Listed below are the minimum direct gap and lattice parameter a of 10 crystals of space group P2, as obtained from calculations at the PBE+D3(BJ) level with VASP.

| crystal | minimum direct gap (eV) | a (Å) |
|---|---|---|
| ZrHfI8 | 1.873 | 7.0037 |
| TiSnI8 | 0.594 | 6.9012 |
| ZrTiI8 | 1.115 | 6.8982 |
| HfTiBr8 | 1.821 | 6.3925 |
| ZrSnCl8 | 2.416 | 6.1987 |
| LuTaCl8 | 2.015 | 6.1910 |
| ScTa2BiSe8 | 0.498 | 5.9218 |
| HfTiF8 | 4.660 | 5.0813 |
| ZrHfF8 | 5.743 | 4.9863 |
| SeS | 1.072 | 4.7654 |

No consistent tendency in the minimum direct gap can be read from the lattice parameter a for this set of crystals. Among the crystals in the table, ZrHfI8 has the largest lattice parameter a, at 7.0037 Å, and SeS has the smallest lattice parameter a, at 4.7654 Å.